**Calculated shear modulus, minimum optical phonon frequency and bulk modulus of crystals that contain niobium**

The shear modulus, minimum optical phonon frequency and bulk modulus of 11 crystals that contain niobium were obtained from PET-OMat-S calculations run in UPET, and the results are tabulated here.

| crystal | structure | shear modulus (GPa) | min. optical phonon at Γ (cm⁻¹) | bulk modulus (GPa) |
|---|---|---|---|---|
| NbSi3N4 | Pm-3m | 60.2 | -372.92 | 171.12 |
| Li3NbO4 | I-42m | 33.7 | 245.29 | 59.28 |
| Hf2NbVN4 | Cm | 128.2 | 120.31 | 233.42 |
| Nb4Zn3Al6Si3 | Pmm2 | 84.1 | 98.37 | 129.31 |
| KNbCuN2 | P-4m2 | 20.2 | 64.94 | 54.67 |
| TaNbMoC2 | R3m | 123.7 | 93.59 | 265.33 |
| NbCo2Ru | P4/mmm | 114.4 | 153.67 | 224.14 |
| Ta2Nb3N5 | R-3m | 67.5 | 64.08 | 279.02 |
| Nb2Cu3Ag | R-3m | 52.7 | 80.24 | 148.49 |
| NbV2RuO8 | C2/m | 95.6 | -187.41 | 188.86 |
| Li2NbVO6 | R3 | 38.9 | 146.10 | 98.38 |

The calculated minimum optical phonon frequency was highest for Li3NbO4 (245.29 cm⁻¹) and lowest for NbSi3N4 (-372.92 cm⁻¹). The minimum optical phonon frequencies did not follow the bulk moduli in any clear way.

Imaginary phonon frequencies were written as negative numbers in the table. Where they appeared, the structure was taken to be unstable in the given form.